### Minimum optical phonon frequency, lattice parameter a and maximum zone-centre phonon frequency without LO shift of crystals of space group I-42m that contain selenium

Listed below are the minimum optical phonon frequency, lattice parameter a and maximum zone-centre phonon frequency without LO shift of 8 crystals of space group I-42m that contain selenium. The values were calculated with the unnamed plane-wave code at the HSE06 level.

```
crystal     min. optical phonon at Γ (cm⁻¹)  a (Å)  max. phonon at Γ, no LO shift (cm⁻¹)
ZnAl2Se4                              91.02  5.452                                 412.5
Mg2AlCuSe4                            66.88  5.798                                 352.4
Zn2GaAgSe4                            48.93  5.852                                 250.5
AlCd2AuSe4                            16.10  6.020                                 344.4
LiAlCd2Se4                            56.71  6.023                                 356.7
AlCd2AgSe4                            38.09  6.086                                 348.6
MgCd2HgSe4                            38.24  6.096                                 278.0
AlGaIn2Se4                           -41.41  8.146                                 376.6
```

A broad inverse correlation between minimum optical phonon frequency and lattice parameter a is observed, with a higher minimum optical phonon frequency mostly going together with a smaller lattice parameter a. This tendency is not followed by MgCd2HgSe4 and AlCd2AuSe4. Although the minimum optical phonon frequency of MgCd2HgSe4 is higher (38.24 cm⁻¹ against 16.10 cm⁻¹), its lattice parameter a of 6.096 Å is larger than the 6.020 Å of AlCd2AuSe4. With 8.146 Å, the lattice parameter a of AlGaIn2Se4 is the largest in the set. The smallest lattice parameter a, 5.452 Å, is calculated for ZnAl2Se4. In the table, imaginary phonon frequencies are reported as negative values. Their presence shows that the structure is not stable in the given form.